A table of density and volume per atom for crystals that contain selenium

For 12 crystals that contain selenium, the density and volume per atom were calculated with PBEsol. The calculations were done in SIESTA 5.4.2. The table shows the results. Unlike the other values, the mean atomic mass is not a result of the calculations. It is taken from the formula.

\begin{tabular}{lrrrr}
\hline
crystal & structure & density (g/cm³) & volume per atom (Å³) & mean atomic mass (u) \\
\hline
Hg4TeSe3 & Cm & 8.3 & 29.3 & 145.86 \\
ZnWSe4 & P2/c & 7.1 & 22.1 & 94.18 \\
TaNbV2Se8 & C2/m & 6.8 & 20.4 & 83.96 \\
ScAgSe2 & P2\_12\_12\_1 & 6.1 & 21.3 & 77.69 \\
ZrSe2 & P2\_1/c & 6.0 & 23.0 & 83.06 \\
TaNbSe5 & Pm & 5.7 & 28.0 & 95.53 \\
ZnCdTeSe & P3m1 & 5.6 & 28.5 & 96.09 \\
Li2TaNbSe6 & P4/m & 5.5 & 22.8 & 76.16 \\
MgSnSe2 & R-3m & 5.2 & 24.1 & 75.24 \\
Cu2Se & Pn-3m & 4.8 & 23.5 & 68.69 \\
Mg2SeS & C2/c & 3.5 & 19.2 & 39.91 \\
Mg2SeS & P4/mmm & 3.4 & 19.2 & 39.91 \\
\hline
\end{tabular}

Among these crystals, the density is highest for Hg4TeSe3, with 8.3 g/cm³. It is lowest for Mg2SeS (P4/mmm), with 3.4 g/cm³. When the density is higher, the mean atomic mass is usually higher too. Comparing TaNbV2Se8 and ZnCdTeSe shows an exception. The density is higher for TaNbV2Se8 (6.8 g/cm³) than for ZnCdTeSe (5.6 g/cm³). The mean atomic mass, however, is lower for TaNbV2Se8 (83.96 u) than for ZnCdTeSe (96.09 u). ZnCdTeSe has the heavier atoms of the two. Even so, it is the less dense crystal. Its volume per atom is 28.5 Å³, against 20.4 Å³ for TaNbV2Se8. Since density is mass per volume, this difference in volume explains the result. Of the crystals in the table, 3 contain magnesium. Their mean density is 4.0 g/cm³. The mean density of all others is 6.2 g/cm³.